Films with (11-20) faces: work function and density of states near the Fermi level

Calculations with WC in Quantum ESPRESSO 7.5 provide the work function and density of states near the Fermi level of 6 films with (11-20) faces, which are given in the table below. Before the present calculations, all structures were relaxed with r2SCAN.

```
crystal         crystal structure    film  work function (eV)  DOS within 0.2 eV of the Fermi level (states/eV per atom)
MgGeSb2(11-20)               P3m1   6.6 Å               4.868                                                      0.790
SiGe2C(11-20)                P3m1   8.8 Å               4.611                                                      0.092
In3Pd2(11-20)               P-3m1   9.1 Å               4.415                                                      0.399
NbS(11-20)                WC type   9.8 Å               4.162                                                      0.793
ScTe(11-20)             NiAs type  18.2 Å               3.454                                                      0.816
MgZr(11-20)                  R-3m  10.6 Å               3.442                                                      0.993
```

The density of states near the Fermi level ranges from 0.092 states/eV per atom for SiGe2C(11-20) to 0.993 states/eV per atom for MgZr(11-20). The work function and the density of states near the Fermi level tend to move in opposite directions: where the work function is larger, the density of states near the Fermi level is usually lower. Not every pair follows this pattern. For MgGeSb2(11-20) the work function is 4.868 eV and for SiGe2C(11-20) it is 4.611 eV, so MgGeSb2(11-20) has the larger work function, yet the density of states near the Fermi level of MgGeSb2(11-20), 0.790 states/eV per atom, is higher than the 0.092 states/eV per atom of SiGe2C(11-20).